Calculated density, mean nearest-neighbour distance and formation energy of crystals that contain indium

Calculations with PBEsol in VASP 6.6.1 gave the density, mean nearest-neighbour distance and formation energy shown below for 18 crystals that contain indium. The mean atomic mass is given for reference. It comes from the formula, not from the calculations.

```
crystal              density (g/cm³)  mean nearest-neighbour distance (Å)  mean atomic mass (u)  formation energy (eV/atom)
In5SbP4 (I-4)                   5.04                                 2.57                  82.0                     -0.1604
LiIn3O2 (R-3m)                  5.50                                 2.00                  63.9                     -0.7080
Sr2InCdHg4 (R-3m)               9.88                                 3.18                 150.6                     -0.4501
Al10GaInN12 (C2/m)              4.91                                 2.00                  25.9                     -1.1120
GaIn3S4 (Cmmm)                  5.34                                 2.73                  67.8                     -0.4459
In6Sb5N (Pm)                    5.93                                 2.59                 109.3                      0.0701
Sc2In2BN5 (Cm)                  5.53                                 1.93                  40.0                     -0.7016
Y3InN4 (Pm-3m)                  6.50                                 2.41                  54.7                     -1.3543
Al3InSb2As2 (Pm)                4.50                                 2.54                  73.6                     -0.2099
Ga3In3Sb2As4 (Cm)               5.55                                 2.53                  91.4                     -0.1621
GaIn2N3 (Cmc2_1)                6.77                                 2.02                  56.9                     -0.2174
Sc2AlIn5 (I4/mmm)               6.77                                 3.10                  86.4                     -0.3534
Al2In2SbAs3 (C2)                4.87                                 2.53                  78.8                     -0.2454
In4Ni3Sn (P4mm)                 8.83                                 2.75                  94.3                     -0.0957
LiIn3Ni6Sb3 (P-6m2)             8.60                                 2.61                  82.2                     -0.2090
Ga3In5Sb4P4 (Pm)                5.23                                 2.55                  87.1                     -0.1135
YSc2Ga4InN8 (I-4m2)             5.33                                 2.02                  42.8                     -0.8337
In2AgAuS4 (P222_1)              5.80                                 2.48                  82.8                     -0.3589
```

The formation energy ranges from -1.3543 eV/atom for Y3InN4 to 0.0701 eV/atom for In6Sb5N. The mean atomic mass and the formation energy tend to rise together. Where the mean atomic mass is higher, the formation energy is mostly higher. Compare Sr2InCdHg4 and In5SbP4. The mean atomic mass is 150.6 u for Sr2InCdHg4 and 82.0 u for In5SbP4, and the formation energy is -0.4501 eV/atom for Sr2InCdHg4 and -0.1604 eV/atom for In5SbP4. The crystal with the higher mean atomic mass thus has the lower formation energy, against the tendency.